The table below lists the surface energy and minimum direct gap of 14 films with (010) faces, as I calculated them with PBEsol in Quantum ESPRESSO.

| crystal | crystal structure | film | surface energy (J/m²) | minimum direct gap (eV) |
|---|---|---|---|---|
| ScAlN2(010) | C2/m | 4.5 Å | 3.17 | 0.49 |
| Li2TiO3(010) | C2/c | 8.6 Å | 2.09 | 2.19 |
| TaAlO4(010) | Pbcn | 11.3 Å | 1.36 | 3.42 |
| Sc3AlInN5(010) | Imm2 | 6.7 Å | 1.13 | 0.88 |
| CaH2(010) | Pnma | 7.1 Å | 0.75 | 3.13 |
| In3SbAsP(010) | Cm | 6.5 Å | 0.56 | 0.77 |
| AlGa2Sb3(010) | Imm2 | 19.5 Å | 0.55 | 0.84 |
| BaH2(010) | Pnma | 6.2 Å | 0.53 | 2.64 |
| AlIn4Sb3As2(010) | Cm | 8.9 Å | 0.48 | 0.94 |
| Hg3SeS2(010) | Cm | 6.3 Å | 0.24 | 0.79 |
| BaSnO2(010) | P2_1/c | 5.5 Å | 0.24 | 2.63 |
| Ge2Sb2Te5(010) | Cm | 12.0 Å | 0.23 | 0.37 |
| Sb2TeSeS(010) | P2_1/m | 4.1 Å | 0.20 | 1.71 |
| Ge2BiSbTe5(010) | Cm | 6.1 Å | 0.17 | 0.80 |

Of the crystals listed, TaAlO4(010) has the largest minimum direct gap (3.42 eV) and Ge2Sb2Te5(010) the smallest minimum direct gap (0.37 eV). Knowing the surface energy of a crystal in this table tells little about its minimum direct gap. I split the table into the 3 crystals that contain oxygen and the others. The mean minimum direct gap is 2.75 eV for the first group and 1.21 eV for the second.